# Calculated heat capacity at 300 K and Debye temperature of crystals of two elements

Calculations with PBEsol in Quantum ESPRESSO gave the heat capacity at 300 K and Debye temperature of 15 crystals of two elements. The table below shows the results.

| crystal | structure | isobaric heat capacity at 300 K (J/(K·mol of atoms)) | elastic Debye temperature (K) |
|---|---|---|---|
| InI | Cmcm | 26.58 | 141.82 |
| CaPb | P4/mmm | 25.64 | 181.30 |
| SiPb2 | fluorite | 25.14 | 95.11 |
| MgAg | CsCl type | 24.69 | 289.58 |
| Cu3Au | Cu3Au type | 24.62 | 304.37 |
| K2O | antifluorite | 24.57 | 292.07 |
| HfMo2 | cubic Laves | 24.06 | 314.91 |
| ZrMo2 | cubic Laves | 23.95 | 335.25 |
| WMo | CsCl type | 23.84 | 414.12 |
| CaSi | Cmcm | 23.45 | 472.93 |
| HfAl3 | I4/mmm | 23.00 | 480.03 |
| TiAl2 | Cmcm | 22.96 | 563.59 |
| AlMo3 | Pm-3n | 22.79 | 520.02 |
| Al2Ru | I4/mmm | 21.92 | 624.25 |
| TaO | Pm-3m | 20.41 | 528.58 |

Crystals with a higher heat capacity at 300 K mostly have a lower Debye temperature. InI goes against this tendency when set beside SiPb2. Its heat capacity at 300 K is higher (26.58 J/(K·mol of atoms) against 25.14 J/(K·mol of atoms)). Its Debye temperature is higher (141.82 K against 95.11 K).